Calculations with PBE, run in VASP, supplied the band gap and formation energy of the 9 crystals that contain scandium collected in the table below. The mean atomic mass listed in the table is not a result of the calculations. It follows directly from the chemical formula.

| crystal | structure | band gap (eV) | mean atomic mass (u) | formation energy (eV/atom) |
|---|---|---|---|---|
| LuYSc2O6 | P-6m2 | 3.2 | 45 | -3.5699 |
| LaSc3N4 | Pm-3m | 0.0 | 41 | -1.4829 |
| ScAlN2O8 | C2 | 3.9 | 19 | -1.1444 |
| Sc2BN3 | C2/m | 0.0 | 24 | -1.0715 |
| ScAlAs2 | P4/mmm | 0.0 | 55 | -0.7125 |
| ScCoPd | Imma | 0.0 | 70 | -0.4808 |
| ScAlGa2As4 | Pm | 0.6 | 64 | -0.4535 |
| LaScSi2Ge2 | P2 | 0.0 | 64 | -0.4415 |
| ScRe6Sn6 | P6/mmm | 0.0 | 144 | 0.2883 |

As a rule, crystals with a higher formation energy here also have a higher mean atomic mass, though the pattern is not without exceptions. The trend does not always hold. ScAlN2O8 has a higher formation energy than LuYSc2O6 (-1.1444 eV/atom against -3.5699 eV/atom), yet its mean atomic mass is lower: 19 u compared with 45 u.